### Crystals of space group P6_3mc that contain oxygen: net spin moment per atom and volume per atom

The net spin moment per atom and volume per atom were calculated for 9 crystals of space group P6_3mc that contain oxygen. The method is PBE+U. The program is VASP. The column for mean atomic mass follows directly from each formula.

| crystal | net moment per atom (μB) | volume per atom (Å³) | mean atomic mass (u) |
|---|---|---|---|
| K6MnO4 | 0.000 | 19.9 | 32 |
| Rb6MnO4 | 0.000 | 23.1 | 57 |
| Cs6MnO4 | 0.000 | 29.3 | 83 |
| Na3Li3NiO4 | 0.182 | 11.9 | 19 |
| MnBi4O8 | 0.261 | 17.0 | 78 |
| RbCrSe2O6 | 0.300 | 16.9 | 39 |
| MnHg3OF6 | 0.455 | 14.7 | 72 |
| Na6MnO4 | 0.455 | 14.2 | 23 |
| BaLaFe4O7 | 0.538 | 15.8 | 47 |

The net spin moment per atom and the volume per atom tend to move in opposite directions. A larger net spin moment per atom mostly goes with a smaller volume per atom. BaLaFe4O7 is an exception. Its net spin moment per atom is larger than that of Na3Li3NiO4 (0.538 μB against 0.182 μB). But its volume per atom is larger: 15.8 Å³ against 11.9 Å³.